The density, mean nearest-neighbour distance and formation energy of 13 crystals that contain strontium were calculated with PBEsol in VASP and are listed below. The mean atomic mass follows directly from the formula and was not calculated.

```
crystal	structure	density (g/cm³)	mean nearest-neighbour distance (Å)	mean atomic mass (u)	formation energy (eV/atom)
SrCaZrMnO6	Pmmm	5.041	2.08	37	-2.822
SrZrCo2O6	P4/mmm	6.543	1.98	39	-2.012
Sr2Cu3Cl2O4	I4/mmm	4.468	2.25	46	-1.578
Sr2FeMoS6	Fm-3m	4.270	2.50	52	-0.942
Sr2ZnWO6	Fm-3m	6.913	2.11	52	-2.541
BaSrNbPbO6	Pmmm	6.795	2.20	62	-2.445
Sr2CaSe3	P-3m1	4.418	3.03	75	-2.054
SrCaSn2Se6	Fm-3m	4.870	2.83	84	-0.619
Sr2AuN	Cmcm	7.031	2.66	97	-0.664
BaSrHgP2	P3m1	5.726	2.87	97	-0.732
Sr2BiSb2P	Imma	5.774	2.81	110	-0.532
SrHfBi2Sb4	P4/mmm	8.948	3.23	146	-0.245
BaSrHf2Pt4Bi4	R3m	11.669	2.78	183	-0.724
```

The formation energy is highest for SrHfBi2Sb4 (-0.245 eV/atom) and lowest for SrCaZrMnO6 (-2.822 eV/atom). Crystals with a higher mean atomic mass mostly have a higher formation energy as well. Counterexample: BaSrNbPbO6 and Sr2Cu3Cl2O4. Mean atomic mass: 62 u and 46 u. Formation energy: -2.445 eV/atom and -1.578 eV/atom. So BaSrNbPbO6 has the higher mean atomic mass and yet the lower formation energy. Likewise, Sr2ZnWO6 has a higher mean atomic mass than SrZrCo2O6 (52 u compared with 39 u), whereas its formation energy is lower (-2.541 eV/atom compared with -2.012 eV/atom). Average formation energy of the 5 crystals that contain oxygen: -2.280 eV/atom. Of the others: -0.814 eV/atom.